Here are 13 crystals that contain magnesium with their volume per atom, minimum direct gap and density, calculated with PBEsol+D3 using GPAW. The average atomic mass column needs no calculation beyond the formula itself.

| crystal | mean atomic mass (u) | volume per atom (Å³) | minimum direct gap (eV) | density (g/cm³) |
|---|---|---|---|---|
| MgF2 (rutile) | 21 | 10.9 | 6.957 | 3.2 |
| MgO (rock salt) | 20 | 9.2 | 4.816 | 3.6 |
| MgS (rock salt) | 28 | 17.1 | 3.812 | 2.7 |
| MgSe (wurtzite) | 52 | 25.3 | 2.626 | 3.4 |
| MgZn2S3 (P3m1) | 42 | 19.8 | 2.325 | 3.5 |
| Mg3Te2Se (I-4m2) | 68 | 29.9 | 2.200 | 3.8 |
| MgCdS2 (P-4m2) | 50 | 23.0 | 2.098 | 3.6 |
| Mg4Te2SeS (P-42m) | 58 | 27.7 | 1.830 | 3.5 |
| MgCdTe2 (I-42d) | 98 | 32.6 | 1.640 | 5.0 |
| MgCdSe2 (I-42d) | 74 | 26.2 | 1.589 | 4.7 |
| MgZn2Se3 (P3m1) | 65 | 22.9 | 1.549 | 4.7 |
| MgHF (P4/nmm) | 15 | 9.4 | 1.265 | 2.6 |
| Mg2AsI (R3m) | 63 | 30.0 | 0.749 | 3.5 |

- The largest volume per atom belongs to MgCdTe2 (32.6 Å³), while MgO has the smallest (9.2 Å³).
- Broadly speaking, a crystal with a higher mean atomic mass also has a larger volume per atom, but the pattern is not strict.
- Against this, MgCdSe2 has a higher mean atomic mass than Mg2AsI (74 u against 63 u), while its volume per atom is smaller: 26.2 Å³ against 30.0 Å³.
- Comparing MgZn2Se3 with MgSe also breaks the pattern. With 65 u, MgZn2Se3 has the higher mean atomic mass of the two (against 52 u for MgSe), while its volume per atom of 22.9 Å³ is smaller than the 25.3 Å³ of MgSe.
- The 3 crystals that contain tellurium have a mean volume per atom of 30.1 Å³, and the others one of 19.4 Å³.